The table below lists electron affinity, ionisation energy and mean nearest-neighbour distance for 16 single layers. All values were calculated with MS2 in GPAW 26.7.0.

```
crystal     electron affinity (eV)  ionisation energy (eV)  mean nearest-neighbour distance (Å)
AlN                           2.22                     5.4                                 1.80
GeBTe                         3.52                     3.6                                 2.15
SnO                           2.59                     5.8                                 2.22
Cr2IBr3Cl2                    4.33                     6.8                                 2.46
VSe2                          5.27                     5.8                                 2.49
GaGeTe                        3.85                     5.2                                 2.51
GaTe                          3.73                     5.5                                 2.55
PtTe2                         4.07                     4.8                                 2.66
MoTe2                         3.78                     5.0                                 2.70
WMoTe4                        3.72                     4.9                                 2.70
WTe2                          3.60                     4.8                                 2.70
ZrTeSe                        4.90                     4.9                                 2.75
Sb2Te2Se                      4.28                     5.0                                 2.96
CdI2                          3.70                     6.6                                 2.99
GeI2                          3.65                     6.0                                 3.00
SnI2                          3.77                     6.0                                 3.19
```

The mean nearest-neighbour distance does not follow the electron affinity in any obvious way here. A similar electron affinity does not mean a similar mean nearest-neighbour distance: GaTe and SnI2 have 3.73 eV and 3.77 eV, but 2.55 Å and 3.19 Å.

The mean electron affinity comes to 4.82 eV across the 3 crystals that contain selenium, and to 3.58 eV across the others. In this set, the electron affinity spans 2.22 eV (AlN) to 5.27 eV (VSe2).